**Crystals that contain germanium compared by elastic constant C13 and density**

The following table gives calculated elastic constant C13 and density for 16 crystals that contain germanium. The calculations used SevenNet-0 and were carried out in SevenNet 0.13.0.

| crystal | structure | C13 (GPa) | density (g/cm³) |
|---|---|---|---|
| Si9Ge | R3m | 56.33 | 2.6 |
| Si14GeSn | R3 | 50.94 | 3.1 |
| Si4GeC5 | R3m | 94.38 | 3.8 |
| SiGe11 | P3m1 | 37.44 | 4.9 |
| ZnGeAs2 | I-42d | 48.59 | 5.1 |
| SrCaGe2O6 | P4/mmm | 104.89 | 5.5 |
| GeSnCO | R3m | 59.07 | 5.9 |
| SiGeSn2O8 | I-4 | 124.92 | 6.2 |
| Ge2SnN4 | R3m | 101.12 | 6.6 |
| BaAuSi2Ge | I4mm | 52.23 | 7.0 |
| LuTaSiGeO8 | I-4m2 | 125.90 | 7.0 |
| LaNbGe3 | P6_3/mmc | 61.90 | 7.1 |
| Ni6Si2Ge | P-62m | 164.59 | 7.7 |
| Co4GeAs | P-6m2 | 130.24 | 9.1 |
| W3MoSi7Ge | I4mm | 163.04 | 9.1 |
| Hf3Co3Si2Ge | P-62m | 143.58 | 10.5 |

In most rows, a higher density is paired with a higher elastic constant C13. Treat this as a tendency, not a rule. BaAuSi2Ge and SrCaGe2O6 go against this tendency. The density of BaAuSi2Ge (7.0 g/cm³) is higher than that of SrCaGe2O6 (5.5 g/cm³), yet its elastic constant C13 (52.23 GPa) is lower than the elastic constant C13 of SrCaGe2O6 (104.89 GPa).

The highest density in the table belongs to Hf3Co3Si2Ge, and the lowest density belongs to Si9Ge. LuTaSiGeO8 and LaNbGe3 are close in density, at 7.0 g/cm³ and 7.1 g/cm³, while their elastic constant C13 differs noticeably: 125.90 GPa for LuTaSiGeO8, 61.90 GPa for LaNbGe3.